**A look at molybdenum-doped crystals through their substitution energy, distance to the site's neighbours, density of states near the Fermi level and change in volume per atom**

The table below lists the substitution energy, distance to the site's neighbours, density of states near the Fermi level and change in volume per atom of 12 molybdenum-doped crystals, all calculated with PBEsol in VASP 6.6.1.

```
crystal,crystal structure,defect,substitution energy (eV),mean distance to neighbours (Å),DOS within 0.4 eV of the Fermi level (states/eV per atom),change in volume (%)
TaBe2,cubic Laves,"Mo-doped, cell of 24 atoms",-0.5,2.683,0.60,-1.2
Nb2VCN2,P-6m2,"Mo-doped, cell of 24 atoms",0.6,2.129,0.32,1.0
Cr3Si,Fm-3m,"Mo-doped, cell of 32 atoms",0.5,2.520,0.96,1.4
WB2,P6_3/mmc,"Mo-doped, cell of 48 atoms",-0.4,2.335,0.28,0.0
HfTi2N3,I4/mmm,"Mo-doped, cell of 30 atoms",2.9,2.176,0.39,-1.3
TiAl2,I4_1/amd,"Mo-doped, cell of 24 atoms",0.8,2.807,0.50,-0.7
TaNb2N3,P-6m2,"Mo-doped, cell of 24 atoms",1.3,2.197,0.11,-0.7
TaW3Si8,P4/mmm,"Mo-doped, cell of 24 atoms",-0.4,2.630,0.23,0.0
TaSi3C4,P3m1,"Mo-doped, cell of 32 atoms",2.3,2.015,0.33,1.2
WSi2,I4/mmm,"Mo-doped, −0.5% biaxial strain in the (001) plane, cell of 27 atoms",-0.5,2.602,0.13,0.0
HfTiCN,I-4m2,"Mo-doped, cell of 32 atoms",2.2,2.245,0.28,0.0
Zr3VC4,Pm-3m,"Mo-doped, cell of 32 atoms",0.1,2.292,0.38,0.3
```

The largest distance to the site's neighbours belongs to Mo-doped TiAl2 (2.807 Å), while Mo-doped TaSi3C4 has the smallest (2.015 Å). There is a general tendency in the table for a larger distance to the site's neighbours to go along with a lower substitution energy. The tendency does not hold everywhere. Compared with Mo-doped WB2, Mo-doped TiAl2 has a larger distance to the site's neighbours (2.807 Å against 2.335 Å) but a higher substitution energy (0.8 eV against -0.4 eV). A further exception appears with Mo-doped HfTiCN and Mo-doped Nb2VCN2. The distance to the site's neighbours of Mo-doped HfTiCN is larger, at 2.245 Å compared with 2.129 Å for Mo-doped Nb2VCN2, but its substitution energy, 2.2 eV, is higher than that of Mo-doped Nb2VCN2, which is 0.6 eV. On average, the distance to the site's neighbours is 2.170 Å for the 4 crystals that contain carbon and 2.494 Å for the remaining ones.